Table of densities of states near the Fermi level for crystals of two elements

The table lists the densities of states near the Fermi level of 7 crystals of two elements, calculated with TPSS in Quantum ESPRESSO. The crystal structures had been relaxed beforehand with PBEsol. Mean atomic masses are taken from the chemical formula, not calculated.

```
crystal    structure  mean atomic mass (u)  DOS within 0.2 eV of the Fermi level (states/eV per atom)
Si7C           P-43m                  26.1                                                       0.04
SiC        rock salt                  20.0                                                       0.12
NiSi            Pnma                  43.4                                                       0.26
HfN      zinc blende                  96.2                                                       0.32
Hf2Si         I4/mcm                 128.4                                                       0.40
CoSi        P6_3/mmc                  43.5                                                       0.81
Zr2Al         I4/mcm                  69.8                                                       1.08
```

The highest density of states near the Fermi level belongs to Zr2Al and the lowest density of states near the Fermi level to Si7C. Across the table, mean atomic mass and density of states near the Fermi level largely rise together. HfN and CoSi do not follow this: HfN has the higher mean atomic mass (96.2 u against 43.5 u), but its density of states near the Fermi level is lower (0.32 states/eV per atom against 0.81 states/eV per atom). For NiSi and CoSi the mean atomic mass nearly matches (43.4 u, 43.5 u), while the density of states near the Fermi level clearly does not (0.26 states/eV per atom, 0.81 states/eV per atom).